This exercise uses 7 point defects in crystals that contain chlorine. Their maximum atomic spin moment and maximum gap near the Fermi level come from calculations with PBE0@PBE in GPAW 26.7.0. The crystal structures were relaxed beforehand with r2SCAN.

```json
[
  {"crystal": "PbClF", "crystal structure": "P4/nmm", "defect": "S-doped, cell of 24 atoms", "max. spin moment of an atom (μB)": 0.43, "max. gap near the Fermi level (eV)": 2.255},
  {"crystal": "K2PtCl4", "crystal structure": "P4/mmm", "defect": "Sb-doped, cell of 28 atoms", "max. spin moment of an atom (μB)": 0.30, "max. gap near the Fermi level (eV)": 2.378},
  {"crystal": "CsClO3", "crystal structure": "P2_1/m", "defect": "25% Se", "max. spin moment of an atom (μB)": 0.14, "max. gap near the Fermi level (eV)": 4.864},
  {"crystal": "CaCl2", "crystal structure": "Pnnm", "defect": "Cl vacancy, cell of 23 atoms", "max. spin moment of an atom (μB)": 0.03, "max. gap near the Fermi level (eV)": 4.564},
  {"crystal": "BaClF", "crystal structure": "P4/nmm", "defect": "Cl vacancy, cell of 23 atoms", "max. spin moment of an atom (μB)": 0.02, "max. gap near the Fermi level (eV)": 5.196},
  {"crystal": "KNa4Cl5", "crystal structure": "R-3m", "defect": "Cd-doped, cell of 30 atoms", "max. spin moment of an atom (μB)": 0.25, "max. gap near the Fermi level (eV)": 3.795},
  {"crystal": "Cs2TeCl6", "crystal structure": "Fm-3m", "defect": "Cl vacancy, cell of 35 atoms", "max. spin moment of an atom (μB)": 0.29, "max. gap near the Fermi level (eV)": 2.276}
]
```

Crystals with a larger maximum gap near the Fermi level mostly have a smaller maximum atomic spin moment. Not every pair follows the trend. Take Sb-doped K2PtCl4 and the Cl vacancy in Cs2TeCl6, with a maximum gap near the Fermi level of 2.378 eV and 2.276 eV. The maximum atomic spin moment values are 0.30 μB and 0.29 μB. So the maximum atomic spin moment of Sb-doped K2PtCl4 is larger, against the trend. Of all the crystals, S-doped PbClF has the largest maximum atomic spin moment. It is 0.43 μB. At the other end stands the Cl vacancy in BaClF, with 0.02 μB.